Crystals of space group Amm2: mean nearest-neighbour distance, maximum atomic spin moment and formation energy

Below you find the mean nearest-neighbour distance, maximum atomic spin moment and formation energy of 12 crystals of space group Amm2. None of these values were measured. They were calculated with PBEsol in the unnamed plane-wave code. The average atomic mass is given for reference. It follows from the formula of each crystal.

| crystal | mean nearest-neighbour distance (Å) | max. spin moment of an atom (μB) | formation energy (eV/atom) | mean atomic mass (u) |
|---|---|---|---|---|
| Sr2VSbO6 | 1.99 | 0.486 | −2.3312 | 44.39 |
| Zn7CuO8 | 1.96 | 0.548 | −1.3094 | 40.57 |
| VMnB2 | 1.98 | 1.267 | −0.6877 | 31.88 |
| TaMnB2 | 2.04 | 1.625 | −0.6082 | 64.38 |
| NbMnB2 | 2.03 | 1.629 | −0.5840 | 42.37 |
| Co7Cu3 | 2.44 | 1.644 | 0.0886 | 60.32 |
| CoRh | 2.51 | 1.722 | 0.0790 | 80.92 |
| Cs3VCr2F12 | 2.09 | 2.318 | −2.7982 | 43.42 |
| Cs3V2CrF12 | 2.10 | 2.358 | −2.8513 | 43.37 |
| Mg14VGa | 3.04 | 2.527 | 0.0703 | 28.81 |
| Cs3Ti2CrF12 | 2.11 | 2.552 | −3.0685 | 43.02 |
| MnCoNi6 | 2.44 | 2.958 | −0.0068 | 58.25 |

The maximum atomic spin moment is largest for MnCoNi6. Its value is 2.958 μB. The maximum atomic spin moment is smallest for Sr2VSbO6. Its value is 0.486 μB. Now compare the mean nearest-neighbour distance with the maximum atomic spin moment. Crystals with a larger mean nearest-neighbour distance mostly have a larger maximum atomic spin moment as well. This is a tendency, not a strict rule. The trend has exceptions, and CoRh and Cs3Ti2CrF12 are one example. CoRh has a larger mean nearest-neighbour distance than Cs3Ti2CrF12 (2.51 Å versus 2.11 Å). Still, the maximum atomic spin moment of CoRh is smaller (1.722 μB versus 2.552 μB). Let us compare averages. The 3 crystals that contain fluorine have a mean maximum atomic spin moment of 2.409 μB. The rest have a mean maximum atomic spin moment of 1.601 μB. Consider VMnB2 1.267 μB, NbMnB2 1.629 μB, TaMnB2 1.625 μB. From one crystal to the next, one element moves down its group. The maximum atomic spin moment goes up at some steps and down at others.